For 12 crystals of space group Fm-3m that contain chlorine we have calculated the formation energy, minimum direct gap and volume per atom with r2SCAN, using the unnamed code, and the results are collected in the following table.

```json
[
  {"crystal": "Cs2LiLaCl6", "formation energy (eV/atom)": -2.4680, "minimum direct gap (eV)": 5.2, "volume per atom (Å³)": 30.862},
  {"crystal": "Cs2SnCl6", "formation energy (eV/atom)": -1.8033, "minimum direct gap (eV)": 3.2, "volume per atom (Å³)": 31.995},
  {"crystal": "Rb2SnCl6", "formation energy (eV/atom)": -1.7596, "minimum direct gap (eV)": 3.1, "volume per atom (Å³)": 29.299},
  {"crystal": "Cs2YCuCl6", "formation energy (eV/atom)": -2.1304, "minimum direct gap (eV)": 3.0, "volume per atom (Å³)": 28.188},
  {"crystal": "K2AlAgCl6", "formation energy (eV/atom)": -1.7488, "minimum direct gap (eV)": 2.9, "volume per atom (Å³)": 25.169},
  {"crystal": "LaCl3", "formation energy (eV/atom)": -2.4355, "minimum direct gap (eV)": 2.9, "volume per atom (Å³)": 22.512},
  {"crystal": "Cs2PtCl6", "formation energy (eV/atom)": -1.5274, "minimum direct gap (eV)": 2.3, "volume per atom (Å³)": 30.682},
  {"crystal": "Cs2CuBiCl6", "formation energy (eV/atom)": -1.5577, "minimum direct gap (eV)": 1.9, "volume per atom (Å³)": 28.893},
  {"crystal": "Cs2GePbCl6", "formation energy (eV/atom)": -1.6390, "minimum direct gap (eV)": 1.7, "volume per atom (Å³)": 32.737},
  {"crystal": "Cs2InAgCl6", "formation energy (eV/atom)": -1.6883, "minimum direct gap (eV)": 1.6, "volume per atom (Å³)": 29.081},
  {"crystal": "K2InAgCl6", "formation energy (eV/atom)": -1.5956, "minimum direct gap (eV)": 1.5, "volume per atom (Å³)": 27.843},
  {"crystal": "Cs2AlCuCl6", "formation energy (eV/atom)": -1.7461, "minimum direct gap (eV)": 1.2, "volume per atom (Å³)": 24.823}
]
```

A larger minimum direct gap mostly goes together with a lower formation energy in this table, although some crystals depart from this. Exceptions exist, and Cs2PtCl6 and Cs2AlCuCl6 provide one. Although Cs2PtCl6 has the larger minimum direct gap of the two, 2.3 eV against 1.2 eV, its formation energy of -1.5274 eV/atom is higher than that of Cs2AlCuCl6, -1.7461 eV/atom.

Rb2SnCl6 and LaCl3 also do not follow the tendency. With 3.1 eV, the minimum direct gap of Rb2SnCl6 is larger than the 2.9 eV of LaCl3, while the formation energy of Rb2SnCl6, -1.7596 eV/atom, is higher than that of LaCl3, -2.4355 eV/atom. Of all the crystals in the table, Cs2PtCl6 has the highest formation energy, -1.5274 eV/atom, and Cs2LiLaCl6 the lowest, -2.4680 eV/atom.